Using revPBE in the unnamed code, we computed the volume per atom and density of 13 crystals with the diamond structure. The table summarizes what came out.

```
crystal  volume per atom (Å³)  density (g/cm³)
Os                      21.64             14.6
Re                      22.79             13.6
Pt                      24.58             13.2
Au                      30.26             10.8
Ta                      29.01             10.4
Bi                      49.74              7.0
Fe                      14.76              6.3
Ag                      31.71              5.6
Sn                      37.80              5.2
Te                      47.72              4.4
P                       21.06              2.4
B                        8.44              2.1
Be                      15.04              1.0
```

There is no clear connection here between density and volume per atom. Density follows directly from two numbers, the mean atomic mass and the volume per atom, as their ratio. Using u and Å³, the ratio times 1.6605 is the density in g/cm³.

Expect revPBE volumes to be a little too large and the corresponding densities a little too small.